Calculated volume per atom, formation energy and density are given here for 10 crystals that contain tungsten. The method is PBE, and the program is CP2K. No calculation enters the mean atomic mass. It is fixed by the composition.

| crystal | structure | volume per atom (Å³) | formation energy (eV/atom) | mean atomic mass (u) | density (g/cm³) |
|---|---|---|---|---|---|
| IrWO4 | Pmmm | 11.170 | −1.3214 | 73 | 10.90 |
| OsWP4 | Cm | 14.728 | −0.2506 | 83 | 9.36 |
| CrW2O9 | Cmmm | 14.433 | −1.8497 | 47 | 5.40 |
| ZnW6SiSe6 | P-6 | 19.757 | −0.0034 | 119 | 10.03 |
| TaGa6W | C2/m | 15.876 | 0.0255 | 98 | 10.24 |
| Ta2Nb2WC5 | R-3m | 11.058 | −0.5031 | 79 | 11.89 |
| TaCrWC | P-6m2 | 13.141 | 0.0296 | 107 | 13.55 |
| RuW | Imma | 15.046 | 0.1022 | 142 | 15.72 |
| TiW2 | Fmmm | 16.125 | −0.0117 | 139 | 14.26 |
| WPO5 | Pnma | 14.301 | −2.1176 | 42 | 4.89 |

- Of the crystals in the table, RuW has the highest formation energy, at 0.1022 eV/atom. The lowest formation energy belongs to WPO5, at −2.1176 eV/atom.
- In most pairs of crystals, the one with the higher formation energy also has the higher mean atomic mass.
- Compare TaGa6W with TiW2. The formation energy of TaGa6W is higher: 0.0255 eV/atom against −0.0117 eV/atom. The mean atomic mass of TaGa6W is lower: 98 u against 139 u.
- Averaged over the 3 crystals that contain oxygen, the formation energy is −1.7629 eV/atom. Averaged over the others, it is −0.0874 eV/atom.